We calculated the electron affinity, minimum direct gap and ionisation energy of 9 films with (11-20) faces using WC as implemented in SIESTA, and the results are collected in the following table. Structural relaxation preceded these calculations and was done with r2SCAN.

| crystal | crystal structure | film | electron affinity (eV) | minimum direct gap (eV) | ionisation energy (eV) |
|---|---|---|---|---|---|
| Al2GaSb3(11-20) | P3m1 | 4.3 Å | 3.549 | 1.44 | 4.95 |
| GaAlN2(11-20) | P3m1 | 7.9 Å | 3.472 | 2.17 | 5.64 |
| In5Sb2AsP2(11-20) | R3m | 8.7 Å | 3.838 | 0.96 | 4.80 |
| AlGa2As3(11-20) | P3m1 | 6.0 Å | 4.792 | 0.58 | 5.11 |
| Zn5Te4Se(11-20) | R3m | 6.4 Å | 3.580 | 2.03 | 5.38 |
| Al3AsPN(11-20) | P3m1 | 5.5 Å | 4.488 | 0.68 | 5.10 |
| TiSiC2(11-20) | P3m1 | 8.1 Å | 3.113 | 1.02 | 4.08 |
| ZnIn4P4S(11-20) | R3m | 8.2 Å | 3.845 | 1.40 | 5.25 |
| MgZn4Te5(11-20) | R3m | 8.7 Å | 3.248 | 2.13 | 5.38 |

The largest minimum direct gap in the table is found for GaAlN2(11-20), at 2.17 eV, and the smallest for AlGa2As3(11-20), at 0.58 eV. A smaller minimum direct gap is mostly found in crystals whose electron affinity is larger. Not all pairs follow the trend. For Zn5Te4Se(11-20), the electron affinity is larger than for TiSiC2(11-20) (3.580 eV against 3.113 eV), while the minimum direct gap of Zn5Te4Se(11-20) (2.03 eV) is larger than that of TiSiC2(11-20) (1.02 eV).